I ran PBE calculations in VASP on 13 crystals of the CsCl type to get their product of resistivity and mean free path, Debye temperature and Fermi velocity. The table gives the results.

| crystal | resistivity × mean free path (×10⁻¹⁶ Ω m²) | elastic Debye temperature (K) | mean Fermi velocity (×10⁵ m/s) |
|---|---|---|---|
| LiHg | 9.3 | 169.9 | 11.61 |
| NbW | 6.8 | 316.1 | 7.75 |
| CaLi | 11.1 | 279.0 | 5.47 |
| BaHg | 15.1 | 129.4 | 6.33 |
| LaMg | 15.4 | 230.6 | 3.43 |
| MnFe | 5.6 | 509.5 | 2.97 |
| TaNb | 4.1 | 255.2 | 5.26 |
| BaZn | 14.0 | 181.2 | 5.98 |
| TaMo | 6.9 | 313.0 | 7.51 |
| BeCo | 4.8 | 689.8 | 3.46 |
| YHg | 12.7 | 193.5 | 3.60 |
| CaPd | 16.8 | 231.3 | 6.52 |
| MgAg | 9.3 | 276.9 | 12.63 |

There is a tendency for the product of resistivity and mean free path to be smaller in crystals whose Debye temperature is higher, but it does not hold for every pair. CaPd does not fit this: its Debye temperature is higher than that of LiHg (231.3 K against 169.9 K), yet its product of resistivity and mean free path is larger (16.8 ×10⁻¹⁶ Ω m² against 9.3 ×10⁻¹⁶ Ω m²). BeCo has the highest Debye temperature in the table, 689.8 K, and BaHg the lowest, 129.4 K.